**Ionisation energy, band gap and electron affinity of films with (11-20) faces**

Calculations with HSE06+D3(BJ) in VASP were carried out for 21 films with (11-20) faces, and the resulting ionisation energy, band gap and electron affinity are tabulated below. Relaxation of the crystal structures had been carried out with PBEsol in advance.

| crystal | crystal structure | film | ionisation energy (eV) | band gap (eV) | electron affinity (eV) |
|---|---|---|---|---|---|
| InN(11-20) | wurtzite | 7.1 Å | 5.9 | 1.28 | 4.618 |
| Zn2Si2Sb2AsP(11-20) | – | 8 Å, P at the surface | 5.4 | 0.93 | 4.435 |
| GaInSbP(11-20) | R3m | 6.4 Å | 5.3 | 0.82 | 4.433 |
| AlGaSbP(11-20) | P3m1 | 6.1 Å | 5.4 | 1.03 | 4.413 |
| AlB2Sb2As(11-20) | P3m1 | 7.6 Å | 5.3 | 1.07 | 4.237 |
| AlGa3As2P2(11-20) | R3m | 9.8 Å | 5.7 | 1.47 | 4.187 |
| Al4C3(11-20) | R-3m | 5.0 Å | 5.1 | 0.89 | 4.169 |
| Zn2Si2BiSb2As(11-20) | – | 8 Å, Bi at the surface | 4.7 | 0.58 | 4.148 |
| AlTlAsP(11-20) | P3m1 | 10.3 Å | 5.3 | 1.15 | 4.109 |
| In2B2SbP3(11-20) | – | 7 Å, Sb at the surface | 5.0 | 0.99 | 4.047 |
| HgCdTe2(11-20) | P3m1 | 9.2 Å | 5.7 | 1.89 | 3.775 |
| AlGa2InSb4(11-20) | P3m1 | 11.0 Å | 5.1 | 1.41 | 3.707 |
| MgGeN2(11-20) | P3m1 | 9.6 Å | 5.6 | 1.97 | 3.648 |
| GaInSb2(11-20) | R3m | 4.5 Å | 5.2 | 1.67 | 3.528 |
| GaInAsP(11-20) | P3m1 | 8.1 Å | 5.6 | 2.11 | 3.476 |
| Li2Ag2BrCl3(11-20) | R3m | 9.5 Å | 7.2 | 3.76 | 3.411 |
| LiInTe2(11-20) | P3m1 | 4.5 Å | 6.4 | 2.96 | 3.403 |
| ZnSe(11-20) | wurtzite | 11.9 Å | 6.4 | 3.05 | 3.329 |
| CdZnS2(11-20) | P3m1 | 3.9 Å | 6.9 | 3.79 | 3.124 |
| MgO(11-20) | wurtzite | 6.6 Å | 6.8 | 4.56 | 2.212 |
| SrCaO2(11-20) | P-6m2 | 6.8 Å | 3.0 | 1.81 | 1.143 |

Crystals with a larger band gap tend to have a smaller electron affinity. This does not hold for InN(11-20) and Zn2Si2BiSb2As(11-20). The band gap of InN(11-20) is larger, 1.28 eV against 0.58 eV, while its electron affinity is larger, 4.618 eV against 4.148 eV.